**Crystals of three elements, calculated volume per atom, effective hole mass and effective electron mass**

The volume per atom, effective hole mass and effective electron mass of 10 crystals of three elements were calculated with r2SCAN+rVV10 in VASP and are listed below.

```
crystal           volume per atom (Å³)  hole mass (mₑ)  electron mass (mₑ)
Sn2TeSe (Pmn2_1)                29.864            0.19                0.21
MgBe3Te4 (P-43m)                25.141            0.35                0.41
Ga3InS4 (P3m1)                  22.654            0.45                0.56
W2MoO6 (P3m1)                   11.296            0.47                0.63
YAgS2 (P-42_1m)                 21.587            0.65                0.49
GeSnS4 (P-3m1)                  21.394            0.66                0.41
TaGaC2 (P6_3mc)                 13.273            0.69                0.41
SrSnBr4 (P4/nmm)                31.183            1.05                0.56
CrClO (Pmmn)                    15.711            1.09                1.50
GeSnO2 (P4mm)                   15.332            1.10                0.26
```

The largest effective electron mass belongs to CrClO, at 1.50 mₑ. The smallest belongs to Sn2TeSe, at 0.21 mₑ. Effective electron mass and effective hole mass appear unrelated in these data. Of the crystals, 3 contain oxygen. Their mean effective electron mass is 0.80 mₑ, against 0.44 mₑ for the others.